**Table of maximum atomic spin moment and Fermi velocity, crystals that contain iron**

For 6 crystals that contain iron, the maximum atomic spin moment and Fermi velocity were calculated with PBE+D2 in Quantum ESPRESSO. The values are given below. The calculations used structures previously relaxed with PBEsol. Unlike the other columns, the mean atomic mass is fixed by the formula.

| crystal | mean atomic mass (u) | max. spin moment of an atom (μB) | mean Fermi velocity (×10⁵ m/s) |
|---|---|---|---|
| AlFeCo2 (Heusler) | 50.17 | 2.74 | 6.2 |
| FeCo (CsCl type) | 57.39 | 2.76 | 3.5 |
| FeCoNi (P3m1) | 57.82 | 2.43 | 2.5 |
| FeCo2 (P-3m1) | 57.90 | 2.42 | 3.1 |
| FeCoNi2 (R-3m) | 58.04 | 2.47 | 3.2 |
| FeCoNiPd (Pmmm) | 69.97 | 2.91 | 3.4 |

A tendency is seen for the maximum atomic spin moment to be larger in crystals whose Fermi velocity is higher. Against the tendency, the maximum atomic spin moment of AlFeCo2 is smaller than that of FeCoNiPd (2.74 μB against 2.91 μB), although AlFeCo2 has the higher Fermi velocity (6.2 ×10⁵ m/s against 3.4 ×10⁵ m/s).

The 3 crystals that contain nickel have a mean Fermi velocity of 3.0 ×10⁵ m/s, the others one of 4.3 ×10⁵ m/s. AlFeCo2 has the highest Fermi velocity (6.2 ×10⁵ m/s) and FeCoNi the lowest Fermi velocity (2.5 ×10⁵ m/s).